# Table of maximum shift of a host atom, maximum gap near the Fermi level and defect formation energy for point defects in crystals that contain nitrogen

We calculated the maximum shift of a host atom, maximum gap near the Fermi level and defect formation energy of 13 point defects in crystals that contain nitrogen with PBE. The calculations were run in VASP. The results are in the table.

| crystal | crystal structure | defect | max. shift of a host atom (Å) | max. gap near the Fermi level (eV) | defect formation energy (eV) |
|---|---|---|---|---|---|
| GaAl3N4 | Cm | Li interstitial, cell of 33 atoms | 0.159 | 3.2 | 3.253 |
| Al2GaN3 | Immm | H interstitial, cell of 31 atoms | 0.212 | 2.4 | 3.460 |
| Si3Ge3N8 | Pm | Si vacancy (site 2 of 3), cell of 27 atoms | 0.198 | 2.1 | 11.187 |
| AgNO3 | R3c | Ag vacancy, cell of 39 atoms | 0.259 | 1.8 | 0.486 |
| ScGaN2 | R-3m | Ga-on-Sc antisite, cell of 28 atoms | 0.060 | 1.8 | 3.737 |
| MgZnSi2N4 | Pc | N vacancy (site 4 of 4), cell of 31 atoms | 0.130 | 1.7 | 5.051 |
| Li16Nb2N8O | R-3 | N interstitial, cell of 28 atoms | 0.642 | 1.2 | 2.036 |
| Sc2Al3InN6 | Amm2 | N vacancy (site 5 of 6), cell of 23 atoms | 0.674 | 0.8 | 2.522 |
| Sc3InN4 | Pm-3m | In-on-Sc antisite, cell of 32 atoms | 0.085 | 0.6 | 4.511 |
| SiGe5N8 | Pm | N vacancy (site 5 of 8), cell of 27 atoms | 0.143 | 0.4 | 2.305 |
| YSc4GaN6 | P2/m | Y-on-Sc antisite (site 1 of 2), cell of 24 atoms | 0.166 | 0.3 | 0.572 |
| AlGaInN3 | Pmm2 | Ga vacancy, cell of 23 atoms | 0.346 | 0.3 | 6.979 |
| AlIn3N4 | Pm | In vacancy (site 2 of 3), cell of 31 atoms | 0.248 | 0.2 | 5.857 |

In this table, the defect formation energy and the maximum shift of a host atom do not seem to be related. Of all the crystals, the N vacancy in Sc2Al3InN6 has the largest maximum shift of a host atom (0.674 Å). The Ga-on-Sc antisite in ScGaN2 has the smallest maximum shift of a host atom (0.060 Å).

The defects carry no charge. Their energies count atoms as exchanged with the pure elements.